**Computed surface energy and density of states near the Fermi level for films with (0001) faces**

The table lists 10 films with (0001) faces with their surface energy and density of states near the Fermi level. All values were calculated with LDA in GPAW.

| crystal | crystal structure | film | surface energy (J/m²) | DOS within 0.2 eV of the Fermi level (states/eV per atom) |
|---|---|---|---|---|
| Bi(0001) | R-3m | 7.7 Å | 0.34 | 0.1 |
| BaPb3(0001) | R-3m | 14.2 Å | 0.51 | 0.4 |
| Ti3AgS3(0001) | P6_3/mmc | 4.5 Å | 0.91 | 0.9 |
| Cu3Sn(0001) | P6_3/mmc | 6.3 Å | 1.27 | 0.4 |
| In3Ni2(0001) | P-3m1 | 10.5 Å | 1.33 | 0.4 |
| Hf(0001) | P6/mmm | 10.1 Å | 1.95 | 0.8 |
| Mn3Ga(0001) | P6_3/mmc | 8.1 Å | 2.04 | 1.2 |
| Fe3Ge(0001) | P6_3/mmc | 8.1 Å | 2.39 | 1.2 |
| TaSi2(0001) | P6_222 | 6.5 Å | 2.67 | 0.8 |
| MnW3(0001) | R-3m | 4.5 Å | 3.55 | 0.9 |

MnW3(0001) has the highest surface energy in the table, 3.55 J/m². Bi(0001) has the lowest, 0.34 J/m². Crystals with a higher density of states near the Fermi level mostly have a higher surface energy as well. Ti3AgS3(0001) and In3Ni2(0001) break the tendency. With 0.9 states/eV per atom, Ti3AgS3(0001) has a higher density of states near the Fermi level than In3Ni2(0001), which has 0.4 states/eV per atom. Yet the surface energy of Ti3AgS3(0001), 0.91 J/m², is lower than that of In3Ni2(0001), 1.33 J/m². Likewise, Mn3Ga(0001) and TaSi2(0001) run against the tendency. For Mn3Ga(0001), the density of states near the Fermi level is 1.2 states/eV per atom and the surface energy is 2.04 J/m². For TaSi2(0001), the values are 0.8 states/eV per atom and 2.67 J/m². So Mn3Ga(0001) has the higher density of states near the Fermi level but the lower surface energy.